## Reading a table of crystals with the cubic perovskite structure: mean nearest-neighbour distance, Young's modulus, elastic constant C12 and Debye temperature

Consider the following 14 crystals with the cubic perovskite structure. Their mean nearest-neighbour distance, Young's modulus, elastic constant C12 and Debye temperature were calculated using SIESTA at the PBE level, and the results are given in the table.

| crystal | mean nearest-neighbour distance (Å) | Young's modulus (GPa) | C12 (GPa) | elastic Debye temperature (K) |
|---|---|---|---|---|
| LaAlO3 | 2.0690 | 325.1 | 116.7 | 676 |
| KNbO3 | 2.1817 | 274.9 | 69.6 | 692 |
| BaTaO3 | 2.2321 | 237.1 | 96.6 | 450 |
| AlInO3 | 2.0181 | 229.4 | 129.4 | 583 |
| BaSnO3 | 2.2816 | 222.7 | 66.9 | 493 |
| BaRuO3 | 2.1943 | 218.8 | 92.7 | 487 |
| SnPbO3 | 2.2503 | 204.8 | 76.6 | 418 |
| CaRuO3 | 2.1244 | 188.0 | 94.7 | 538 |
| TiInO3 | 2.1233 | 186.5 | 124.2 | 507 |
| RuPbO3 | 2.1644 | 169.0 | 123.1 | 374 |
| KZnF3 | 2.2371 | 108.5 | 53.4 | 455 |
| KNiF3 | 2.1998 | 95.8 | 42.0 | 435 |
| KCoF3 | 2.2146 | 82.7 | 56.7 | 402 |
| KPdF3 | 2.3193 | 55.4 | 48.0 | 291 |

Crystals with a higher elastic constant C12 tend, on the whole, to have a smaller mean nearest-neighbour distance. Compare BaTaO3 with KNbO3: BaTaO3 has the higher elastic constant C12, 96.6 GPa as against 69.6 GPa, and yet its mean nearest-neighbour distance (2.2321 Å) is larger than that of KNbO3 (2.1817 Å). The mean nearest-neighbour distance is largest for KPdF3 (2.3193 Å) and smallest for AlInO3 (2.0181 Å).